Defect formation energy, maximum shift of a host atom and outward shift of the neighbours of point defects in crystals that contain gallium

Each of the 15 point defects in crystals that contain gallium in the table was calculated with SevenNet-l3i5 using SevenNet, and the columns give their defect formation energy, maximum shift of a host atom and outward shift of the neighbours.

| crystal | crystal structure | defect | defect formation energy (eV) | max. shift of a host atom (Å) | mean outward shift of neighbours (Å) |
|---|---|---|---|---|---|
| AlGa5Se6 | – | Ga vacancy (site 3 of 3), sheet, cell of 35 atoms | 2.0 | 2.3 | −0.7 |
| Ga5InN6 | P3m1 | N vacancy (site 2 of 6), cell of 35 atoms | 4.3 | 0.2 | −0.1 |
| Ga6SbAs5 | Cm | Sb-on-As antisite (site 3 of 5), cell of 24 atoms | 0.5 | 0.1 | 0.1 |
| GaInP2 | R3m | P vacancy (next to 1 Ga and 3 In), cell of 27 atoms | 1.5 | 0.5 | −0.3 |
| ScGaN2 | R-3m | Ga-on-Sc antisite, +1% biaxial strain in the (0001) plane, cell of 28 atoms | 3.8 | 0.1 | −0.1 |
| Al3Ga2Sb2As3 | Cm | Al-on-Ga antisite (next to 3 As and 1 Sb), cell of 30 atoms | −0.2 | 0.0 | 0.0 |
| Al2GaIn3As6 | P3m1 | Al vacancy (site 2 of 2), cell of 35 atoms | 2.6 | 1.9 | −0.5 |
| GaInTeSe | – | Te-on-Se antisite, sheet, cell of 36 atoms | 0.4 | 0.0 | 0.0 |
| AlGa3AsP3 | R3m | As vacancy, cell of 31 atoms | 2.8 | 0.1 | −0.1 |
| ScAl2GaO6 | R3 | O vacancy (site 1 of 2), cell of 39 atoms | 6.7 | 0.6 | −0.1 |
| Al2GaIn2Sb5 | R3m | Sb vacancy (next to 1 Al and 3 Ga), cell of 29 atoms | 2.1 | 0.9 | −0.2 |
| Ga8In2Sb5As5 | Cm | As vacancy (site 2 of 5), cell of 39 atoms | 2.2 | 0.7 | −0.2 |
| Al5GaSb6 | Pm | Ga-on-Sb antisite (site 3 of 6), cell of 24 atoms | 1.0 | 0.1 | −0.1 |
| AlGaO3 | Cm | Ga-on-Al antisite (6-fold site), cell of 30 atoms | 2.9 | 0.1 | 0.1 |
| GaBP2 | R3m | P-on-Ga antisite, cell of 28 atoms | −0.2 | 0.1 | 0.0 |

On the whole, the maximum shift of a host atom is smaller where the outward shift of the neighbours is larger. The trend does not hold for the Sb-on-As antisite in Ga6SbAs5 and the Al-on-Ga antisite in Al3Ga2Sb2As3. With 0.1 Å, the Sb-on-As antisite in Ga6SbAs5 has the larger outward shift of the neighbours (against 0.0 Å for the Al-on-Ga antisite in Al3Ga2Sb2As3), but its maximum shift of a host atom is larger: 0.1 Å against 0.0 Å. One more exception involves the Ga-on-Al antisite in AlGaO3 and the Te-on-Se antisite in GaInTeSe. If we compare the two, the outward shift of the neighbours of the Ga-on-Al antisite in AlGaO3 is larger, 0.1 Å against 0.0 Å. Its maximum shift of a host atom, however, is larger: 0.1 Å for the Ga-on-Al antisite in AlGaO3 and 0.0 Å for the Te-on-Se antisite in GaInTeSe. Each defect is neutral, and its energy is given for atoms exchanged with the pure elements.